### Density of states near the Fermi level and work function of single layers from calculation

For 9 single layers, the density of states near the Fermi level and work function were calculated with PBEsol using PySCF 2.15.1 and are given below. All calculations start from structures relaxed with PBE+D3(BJ).

| crystal | DOS within 0.2 eV of the Fermi level (states/eV per atom) | work function (eV) |
|---|---|---|
| WMoTe4 | 0.184 | 4.517 |
| TiSnSe2S2 | 0.223 | 5.905 |
| Ge2P2Te | 0.362 | 5.021 |
| HfNbSe4 | 0.415 | 5.063 |
| NbSnS4 | 0.448 | 5.783 |
| VS2 | 0.466 | 5.957 |
| NbS2 | 0.581 | 5.356 |
| TaWTe4 | 0.652 | 4.848 |
| NbSe2 | 0.855 | 5.584 |

NbSe2 shows the highest density of states near the Fermi level in the table, 0.855 states/eV per atom, while WMoTe4 shows the lowest, 0.184 states/eV per atom. No clear link between the work function and the density of states near the Fermi level is apparent in these data. Of the crystals in the table, 4 contain niobium. Their mean density of states near the Fermi level is 0.575 states/eV per atom, while the others average 0.377 states/eV per atom.